### Computed maximum zone-centre phonon frequency without LO shift and Young's modulus across crystals of space group C2/m

Below are 15 crystals of space group C2/m with their maximum zone-centre phonon frequency without LO shift and Young's modulus, each calculated in UPET 0.3.1 using PET-MAD-S 1.6+D3(BJ). Calculations like these leave open whether each crystal can actually be made. Some are purely hypothetical.

| crystal | max. phonon at Γ, no LO shift (cm⁻¹) | Young's modulus (GPa) |
|---|---|---|
| Ga2Se5 | 309.6 | 38 |
| HfPtSe4 | 227.2 | 41 |
| Bi4Te2Se3S | 182.8 | 49 |
| Sn2Se3S | 303.1 | 50 |
| InS | 303.9 | 51 |
| Hf4TiSe10 | 270.5 | 62 |
| HfPtS4 | 344.1 | 62 |
| Li4AgF5 | 554.5 | 79 |
| Sr2InSbN4 | 574.1 | 196 |
| Sr2TaInN4 | 657.0 | 244 |
| ScBiN2 | 542.0 | 245 |
| Y2ScInN4 | 584.6 | 271 |
| YSc2InN4 | 606.5 | 301 |
| Al4RuOs | 465.0 | 309 |
| Sc4InN5 | 607.6 | 350 |

Sorting by Young's modulus roughly sorts by maximum zone-centre phonon frequency without LO shift too: the higher the Young's modulus, the higher the maximum zone-centre phonon frequency without LO shift, on the whole. Compare Al4RuOs with Sr2TaInN4: the Young's modulus of Al4RuOs is higher at 309 GPa (against 244 GPa), but its maximum zone-centre phonon frequency without LO shift of 465.0 cm⁻¹ is lower than the 657.0 cm⁻¹ of Sr2TaInN4. Hf4TiSe10 and Ga2Se5 likewise go against the tendency. The Young's modulus of Hf4TiSe10 is higher (62 GPa against 38 GPa), while its maximum zone-centre phonon frequency without LO shift is lower (270.5 cm⁻¹ against 309.6 cm⁻¹ for Ga2Se5).